Calculations with PET-OMat-S in UPET give the elastic constant C33 and bulk modulus listed below for 16 crystals of space group P6/mmm.

| crystal | C33 (GPa) | bulk modulus (GPa) |
|---|---|---|
| CaLi9Co2 | 30.54 | 20 |
| ThLaAg4 | 69.40 | 65 |
| NaAu2 | 148.29 | 67 |
| TbYGa4 | 75.01 | 69 |
| ThCu2 | 103.40 | 95 |
| Hf | 217.44 | 96 |
| Hf4Zn3 | 179.81 | 102 |
| In2Ni3Au | 178.43 | 109 |
| MgGa6Co6 | 216.95 | 122 |
| YRu3Pb2 | 239.50 | 123 |
| PrNi2Si3 | 269.90 | 124 |
| ZrAg3B2 | 212.64 | 140 |
| LiRu3Si2 | 284.99 | 155 |
| LaOs3Sn2 | 321.55 | 158 |
| Ta | 472.30 | 186 |
| ZrCr3B2 | 326.05 | 232 |

The bulk modulus broadly follows the elastic constant C33: where the elastic constant C33 is higher, the bulk modulus is mostly higher too. One exception concerns Hf and In2Ni3Au. The elastic constant C33 is higher for Hf (217.44 GPa) than for In2Ni3Au (178.43 GPa), while the bulk modulus of Hf, at 96 GPa, is lower than that of In2Ni3Au, at 109 GPa. Among these crystals, the bulk modulus of ZrCr3B2 is the highest, at 232 GPa. That of CaLi9Co2 is the lowest, at 20 GPa.